This table holds calculated refractive index and band gap for 6 crystals that contain silver, obtained with LDA in VASP. Structural relaxation had been done separately, with r2SCAN. The mean atomic mass came from the formula, not from the calculations.

| crystal | structure | mean atomic mass (u) | long-wavelength refractive index | band gap (eV) |
|---|---|---|---|---|
| Ag2AsPN4 | I-4 | 47.21 | 2.576 | 1.3 |
| AlAgS2 | P6_3/mmc | 49.74 | 2.706 | 1.5 |
| AgPN2 | I-42d | 41.71 | 2.469 | 1.9 |
| CaMgAlAgS4 | I-4 | 40.93 | 2.219 | 2.0 |
| Mg2AlAgS4 | I-42m | 38.96 | 2.235 | 2.2 |
| LaAgO2 | P6_3/mmc | 69.69 | 2.198 | 2.8 |

A higher refractive index tended to go with a smaller band gap. This did not hold for AlAgS2 and Ag2AsPN4. AlAgS2 had a higher refractive index (2.706, against 2.576 for Ag2AsPN4), and yet its band gap was larger: 1.5 eV against 1.3 eV. AlAgS2 had the highest refractive index, 2.706, and LaAgO2 the lowest, 2.198.